Crystals of space group R-3c: calculated lattice parameter c and elastic constant C12

Listed below are the calculated lattice parameter c and elastic constant C12 of 6 crystals of space group R-3c. All values come from r2SCAN+rVV10 calculations carried out in the unnamed code.

| crystal | c (Å) | C12 (GPa) |
|---|---|---|
| InBO3 | 15.419 | 148 |
| Al2S3 | 16.330 | 73 |
| Sc2O3 | 14.173 | 164 |
| In2S3 | 17.640 | 77 |
| GaBO3 | 14.135 | 169 |
| Al2O3 | 12.975 | 165 |

Of all crystals listed, GaBO3 has the highest elastic constant C12 (169 GPa), while Al2S3 has the lowest (73 GPa). Crystals with a higher elastic constant C12 tend to have a smaller lattice parameter c. An exception is found in In2S3 and Al2S3: although the elastic constant C12 of In2S3 is higher (77 GPa against 73 GPa), its lattice parameter c is larger than that of Al2S3 (17.640 Å against 16.330 Å).